Computed maximum atomic spin moment and maximum gap near the Fermi level for a set of point defects in crystals that contain oxygen

Listed below are maximum atomic spin moment and maximum gap near the Fermi level for 15 point defects in crystals that contain oxygen. None of the values is measured, since all come from BLYP calculations in SIESTA. Before these calculations, all structures had been relaxed with PBEsol.

```
crystal    crystal structure                                      defect  max. spin moment of an atom (μB)  max. gap near the Fermi level (eV)
MgZn2O3                 P3m1                  Ni-doped, cell of 36 atoms                               1.6                                0.91
Li2TaNbO6                 R3  Li vacancy (site 2 of 2), cell of 39 atoms                               0.1                                3.18
Zr3GeO8                I-42m                   V-doped, cell of 24 atoms                               1.0                                0.90
Li2ZrWO6                  R3                   V-doped, cell of 40 atoms                               0.2                                2.64
LiTi2InO6                 R3                In vacancy, cell of 39 atoms                               0.4                                3.03
LiHf2BiO6                 R3                  Ni-doped, cell of 40 atoms                               1.0                                0.91
SnSeO4                  Pnma                  In-doped, cell of 24 atoms                               0.6                                0.94
MnSnO4                  P2/m   O vacancy (3-fold site), cell of 23 atoms                               2.9                                0.29
AlPO4                    I-4                  Sn-doped, cell of 30 atoms                               0.4                                3.26
TaNbO5                Pmc2_1                  Mo-doped, cell of 28 atoms                               0.5                                2.09
Mg2SiO4               spinel                  Al-doped, cell of 28 atoms                               0.1                                5.01
LiAlO2              P4_12_12           Al interstitial, cell of 33 atoms                               0.2                                1.85
Li2TiSiO5             P4/nmm                Si vacancy, cell of 35 atoms                               0.9                                2.19
ZrO2                P4_2/nmc                  Ni-doped, cell of 24 atoms                               2.0                                2.54
BaMnO3              P6_3/mmc                Mn vacancy, cell of 39 atoms                               2.5                                0.50
```

In most cases, a larger maximum gap near the Fermi level goes with a smaller maximum atomic spin moment. A counterexample is found in Ni-doped ZrO2 and In-doped SnSeO4. With 2.54 eV against 0.94 eV, Ni-doped ZrO2 has the larger maximum gap near the Fermi level. With 2.0 μB against 0.6 μB, its maximum atomic spin moment is still larger than that of In-doped SnSeO4.